Maximum atomic spin moment and maximum gap near the Fermi level of point defects in crystals that contain oxygen

The numbers below are calculated, not measured. They give maximum atomic spin moment and maximum gap near the Fermi level for 12 point defects in crystals that contain oxygen, from HSE06 runs in VASP. The structures were relaxed first, with PBEsol. These calculations used them as they were.

<table>
<tr><th>crystal</th><th>crystal structure</th><th>defect</th><th>max. spin moment of an atom (μB)</th><th>max. gap near the Fermi level (eV)</th></tr>
<tr><td>InCuO2</td><td>P6_3/mmc</td><td>Pd-doped, cell of 32 atoms</td><td>0.671</td><td>1.336</td></tr>
<tr><td>BeO</td><td>P4_2/mnm</td><td>Be vacancy, cell of 31 atoms</td><td>0.440</td><td>7.516</td></tr>
<tr><td>Mg2AlIn3O8</td><td>R-3m</td><td>In vacancy, cell of 27 atoms</td><td>0.476</td><td>2.293</td></tr>
<tr><td>BaTiO3</td><td>R3m</td><td>Rh-doped, cell of 35 atoms</td><td>0.662</td><td>1.589</td></tr>
<tr><td>MgGeO3</td><td>C2/m</td><td>16.7% In</td><td>0.676</td><td>3.078</td></tr>
<tr><td>AlRhO3</td><td>P6_3/mmc</td><td>16.7% N</td><td>0.536</td><td>2.174</td></tr>
<tr><td>ZnGeO3</td><td>R3c</td><td>Zn-on-Ge antisite, cell of 40 atoms</td><td>0.186</td><td>3.192</td></tr>
<tr><td>Mn3O4</td><td>I4_1/amd</td><td>Cr-doped, cell of 28 atoms</td><td>4.419</td><td>1.058</td></tr>
<tr><td>Cr3AlCl4O4</td><td>–</td><td>O vacancy (next to 4 Cr), sheet, cell of 23 atoms</td><td>2.951</td><td>1.702</td></tr>
<tr><td>MgZn5O6</td><td>P3m1</td><td>16.7% N</td><td>0.694</td><td>0.298</td></tr>
<tr><td>La3YO6</td><td>Pm</td><td>16.7% F</td><td>0.203</td><td>4.166</td></tr>
<tr><td>Li2TaNbO6</td><td>R3</td><td>Li vacancy (site 2 of 2), cell of 39 atoms</td><td>0.164</td><td>4.239</td></tr>
</table>

- MgZn5O6 with 16.7% N has the smallest maximum gap near the Fermi level here, 0.298 eV. At the other end is the Be vacancy in BeO, with 7.516 eV.
- If you sort by maximum gap near the Fermi level, the maximum atomic spin moment mostly drops as you go. A larger maximum gap near the Fermi level tends to mean a smaller maximum atomic spin moment.
- The Zn-on-Ge antisite in ZnGeO3 and the Be vacancy in BeO are a counterexample. With 7.516 eV against 3.192 eV, the Be vacancy in BeO has the larger maximum gap near the Fermi level. But its maximum atomic spin moment is larger: 0.440 μB, against 0.186 μB for the Zn-on-Ge antisite in ZnGeO3.